Data for films with (010) faces: surface energy, minimum direct gap and ionisation energy

The following table contains calculated values of the surface energy, minimum direct gap and ionisation energy for 7 films with (010) faces. The calculations were carried out in SIESTA 5.4.2 with PBE.

```
crystal           crystal structure    film  surface energy (J/m²)  minimum direct gap (eV)  ionisation energy (eV)
ZrHfO4(010)                  P2_1/m   5.4 Å                   1.65                     2.97                     5.4
Li2AlGaO4(010)                 C2/m   5.8 Å                   1.73                     2.85                     6.0
ZrO2(010)                    P2_1/c  13.1 Å                   2.28                     2.34                     3.4
Mg3CdO4(010)                     Cm   6.7 Å                   1.19                     2.09                     5.5
Ag2Te(010)                   P2_1/c   4.5 Å                   0.30                     0.54                     4.3
Ga3Sb2P(010)                   Imm2  12.7 Å                   0.47                     0.43                     4.4
BiSb3Te4Se2(010)                 Cm   6.3 Å                   0.33                     0.19                     4.4
```

The smallest minimum direct gap is obtained for BiSb3Te4Se2(010), with 0.19 eV, and the largest for ZrHfO4(010), with 2.97 eV. Crystals with a larger minimum direct gap mostly have a higher surface energy as well. ZrHfO4(010) and ZrO2(010) run against this tendency. Although ZrHfO4(010) has the larger minimum direct gap (2.97 eV, compared with 2.34 eV for ZrO2(010)), its surface energy of 1.65 J/m² is lower than the 2.28 J/m² of ZrO2(010). The mean minimum direct gap is 2.56 eV among the 4 crystals that contain oxygen and 0.39 eV among those that do not.